Listed are 10 crystals of space group R3m with their transverse speed of sound, longitudinal speed of sound and elastic constant C44, as calculated with PET-MAD-S 1.6 in UPET 0.3.1.

```json
[
  {"crystal": "TiWPC", "transverse speed of sound (km/s)": 3.52, "longitudinal speed of sound (km/s)": 6.3, "C44 (GPa)": 125.83},
  {"crystal": "ZrHfGeN", "transverse speed of sound (km/s)": 3.01, "longitudinal speed of sound (km/s)": 5.4, "C44 (GPa)": 94.32},
  {"crystal": "Al2PN", "transverse speed of sound (km/s)": 4.95, "longitudinal speed of sound (km/s)": 8.8, "C44 (GPa)": 61.95},
  {"crystal": "Ti2Pt2SiGe", "transverse speed of sound (km/s)": 2.69, "longitudinal speed of sound (km/s)": 5.2, "C44 (GPa)": 61.69},
  {"crystal": "ZnSiAsP", "transverse speed of sound (km/s)": 3.09, "longitudinal speed of sound (km/s)": 5.5, "C44 (GPa)": 40.11},
  {"crystal": "CdSiAs2", "transverse speed of sound (km/s)": 2.17, "longitudinal speed of sound (km/s)": 4.3, "C44 (GPa)": 25.05},
  {"crystal": "Ag4PbP10", "transverse speed of sound (km/s)": 2.26, "longitudinal speed of sound (km/s)": 4.3, "C44 (GPa)": 22.34},
  {"crystal": "In5Sb4As", "transverse speed of sound (km/s)": 1.97, "longitudinal speed of sound (km/s)": 3.6, "C44 (GPa)": 19.09},
  {"crystal": "Cd2Hg6Te6SeS", "transverse speed of sound (km/s)": 1.28, "longitudinal speed of sound (km/s)": 2.8, "C44 (GPa)": 8.94},
  {"crystal": "Tl3S3N", "transverse speed of sound (km/s)": 1.01, "longitudinal speed of sound (km/s)": 2.1, "C44 (GPa)": 3.54}
]
```

Al2PN has the highest transverse speed of sound in the table, at 4.95 km/s, and Tl3S3N the lowest, at 1.01 km/s. Crystals with a higher transverse speed of sound generally have a higher longitudinal speed of sound. Averaged over the 4 crystals that contain phosphorus, the transverse speed of sound is 3.46 km/s, compared with 2.02 km/s for the rest.